Fermi velocity and volume per atom across crystals that contain nickel

SIESTA 5.4.2 calculations at the RPBE level gave the Fermi velocity and volume per atom of the 11 crystals that contain nickel listed here.

| crystal | structure | mean Fermi velocity (×10⁵ m/s) | volume per atom (Å³) |
|---|---|---|---|
| TiNi2B | Heusler | 2.49 | 10.91 |
| AlCoNiIr | F-43m | 2.61 | 12.81 |
| Al2NiRu | P4/mmm | 5.14 | 13.11 |
| NiSi2 | fluorite | 7.06 | 13.80 |
| Al2Ni | P-3m1 | 6.07 | 14.01 |
| TiNiCuW | P4mm | 2.44 | 14.06 |
| NiRu2 | fluorite | 3.24 | 14.95 |
| ZrTiNi2 | Heusler | 3.05 | 15.28 |
| Ni2AgSn | F-43m | 5.13 | 15.75 |
| NiSi | P6_3/mmc | 6.43 | 16.09 |
| Zr2NiPt | P4/mmm | 3.84 | 18.04 |

NiSi2 has the highest Fermi velocity in the table (7.06 ×10⁵ m/s), and TiNiCuW has the lowest (2.44 ×10⁵ m/s). Volume per atom and Fermi velocity show no clear relation in this table. Mean Fermi velocity: 2.66 ×10⁵ m/s for the 3 crystals that contain titanium, 4.94 ×10⁵ m/s for the rest. The Fermi velocity of NiSi2 is 7.06 ×10⁵ m/s, that of TiNiCuW 2.44 ×10⁵ m/s, although their volume per atom is nearly the same (13.80 Å³ against 14.06 Å³).